**Summary of band gap and Poisson's ratio for crystals that contain phosphorus**

Listed below are 19 crystals that contain phosphorus together with their band gap and Poisson's ratio. Each value comes from a calculation with r2SCAN in VASP.

| crystal | band gap (eV) | Poisson's ratio |
|---|---|---|
| Sr6BiPN2 (Fm-3m) | 0.70 | 0.18 |
| GaBP2 (P-4m2) | 0.69 | 0.20 |
| Y3AlP4 (Pm-3m) | 0.00 | 0.23 |
| AlGaAsP (I2_12_12_1) | 1.79 | 0.23 |
| Al4Sb3P (Pmm2) | 0.92 | 0.26 |
| Al3InP4 (P-43m) | 2.06 | 0.27 |
| Al2InP3 (P3m1) | 1.58 | 0.27 |
| AlInAsP (Pmm2) | 1.49 | 0.27 |
| AlTlAsP (P3m1) | 0.00 | 0.28 |
| CdSiAsP (I2_12_12_1) | 1.50 | 0.28 |
| In6SbAsP4 (C222) | 0.47 | 0.28 |
| In4SbP3 (Amm2) | 0.00 | 0.28 |
| In4AsP3 (Pm) | 0.80 | 0.29 |
| Mg2Ge2SbAs2P (C2) | 1.08 | 0.29 |
| In2BiP (P-4m2) | 0.00 | 0.31 |
| KMg4As2P (P4/mmm) | 1.54 | 0.32 |
| GaPd5P (P4/mmm) | 0.00 | 0.33 |
| Th2AsP (P4/mmm) | 0.00 | 0.34 |
| TiPN3 (Amm2) | 0.90 | 0.35 |

Of the crystals in the table, TiPN3 has the highest Poisson's ratio, at 0.35, and Sr6BiPN2 has the lowest, at 0.18. No consistent pattern links the band gap to the Poisson's ratio here.